# Calculated gap between filled and empty levels, maximum shift of a host atom and defect formation energy of oxygen interstitials

We calculated the gap between filled and empty levels, maximum shift of a host atom and defect formation energy of 10 oxygen interstitials. The method was PBE, and the runs were done in VASP 6.6.1.

```
crystal	crystal structure	defect	gap between filled and empty levels (eV)	max. shift of a host atom (Å)	defect formation energy (eV)
Sn3N4	P6_3/m	O interstitial, cell of 29 atoms	0.143	0.58	0.3
LuNiSb	half-Heusler	O interstitial, cell of 25 atoms	0.193	0.48	-1.3
CdSe	zinc blende	O interstitial, cell of 33 atoms	0.344	0.75	0.2
B2SbAs	P-4m2	O interstitial, cell of 33 atoms	0.707	0.48	-1.0
GaAlP2	R3m	O interstitial, cell of 29 atoms	1.547	0.45	-1.9
BaSrTi2O6	Amm2	O interstitial, cell of 31 atoms	2.005	0.96	1.6
InF3	R-3c	O interstitial, cell of 33 atoms	2.403	1.35	2.4
Li2TaNbO6	R3	O interstitial, cell of 41 atoms	2.916	0.77	1.8
Mg3ZnO4	R-3m	O interstitial, cell of 33 atoms	2.944	0.64	2.4
AlN	wurtzite	O interstitial, cell of 37 atoms	3.771	0.55	1.4
```

In the table, the O interstitial in InF3 has the largest maximum shift of a host atom. That value is 1.35 Å. At the other end sits the O interstitial in GaAlP2, with 0.45 Å. Put the maximum shift of a host atom next to the defect formation energy. Where the maximum shift of a host atom is larger, the defect formation energy is mostly higher as well. Not every pair follows this. For the O interstitial in BaSrTi2O6, the maximum shift of a host atom is 0.96 Å, above the 0.64 Å of the O interstitial in Mg3ZnO4. But the defect formation energy of the O interstitial in BaSrTi2O6 is 1.6 eV, which is lower than the 2.4 eV of the O interstitial in Mg3ZnO4.

These are neutral defects. Their energies count atoms as exchanged with the pure elements.